The table lists the bulk modulus and longitudinal speed of sound of 9 crystals that contain zinc. I calculated all values with Stillinger-Weber in LAMMPS 22 Jul 2025.

| crystal | bulk modulus (GPa) | longitudinal speed of sound (km/s) |
|---|---|---|
| ZnCd2HgTe4 (Cm) | 45 | 3.3 |
| ZnCd3Te4 (P3m1) | 46 | 3.5 |
| Zn3Cd5Te8 (Cm) | 47 | 3.6 |
| Zn5Te4Se (R3m) | 61 | 4.1 |
| ZnCd3Se4 (Pm) | 57 | 4.2 |
| ZnCdSe2 (P3m1) | 60 | 4.2 |
| Zn5Te3Se2 (I-4m2) | 70 | 4.4 |
| Zn3CdSe2S2 (P3m1) | 74 | 4.9 |
| Zn5CdTe3S3 (P3m1) | 88 | 5.1 |

Where the longitudinal speed of sound is higher, the bulk modulus is mostly higher too. The tendency does not hold for ZnCd3Se4 and Zn5Te4Se. With 4.2 km/s against 4.1 km/s, ZnCd3Se4 has the higher longitudinal speed of sound, but its bulk modulus, 57 GPa, is lower than that of Zn5Te4Se, 61 GPa. In this set, Zn5CdTe3S3 has the highest bulk modulus and ZnCd2HgTe4 the lowest bulk modulus, with values of 88 GPa and 45 GPa. These results say nothing about whether every crystal here can be made. Some are known only from calculations.